Listed below are the mean nearest-neighbour distance, work function and surface energy of 9 films that contain aluminium. None of the values is taken from experiment: each was calculated with PBE, with CP2K used for the runs.

```
crystal        crystal structure    film  mean nearest-neighbour distance (Å)  work function (eV)  surface energy (J/m²)
AlNiPdBi(110)             Pmn2_1  10.5 Å                                2.542                 4.3                   0.83
Al2Ni(11-20)               P-3m1   9.7 Å                                2.436                 4.2                   1.42
LuAlNiRe(110)              F-43m   6.7 Å                                2.631                 3.8                   1.49
AlNi(10-10)                 R-3m   3.9 Å                                2.406                 4.3                   1.61
ScTaAl2(100)              Pmn2_1   3.8 Å                                2.673                 3.8                   1.66
TiAlCoRh(110)               P4mm   8.5 Å                                2.485                 4.4                   1.67
AlNiCu(100)                 I4mm   7.3 Å                                2.457                 4.5                   1.87
AlB2(11-20)               P6/mmm  10.5 Å                                1.918                 4.7                   2.09
AlRu(110)              CsCl type  12.6 Å                                2.595                 4.8                   2.28
```

Of the crystals listed, AlRu(110) has the highest surface energy (2.28 J/m²), while AlNiPdBi(110) has the lowest surface energy (0.83 J/m²). A tendency can be seen in the table: where the work function is larger, the surface energy is usually higher too. The trend does not hold for AlNiPdBi(110) and ScTaAl2(100): although AlNiPdBi(110) has the larger work function of the two (4.3 eV against 3.8 eV), its surface energy of 0.83 J/m² is lower than the 1.66 J/m² of ScTaAl2(100). Averaged over the 5 crystals that contain nickel, the surface energy comes to 1.44 J/m², against 1.92 J/m² for the crystals that do not.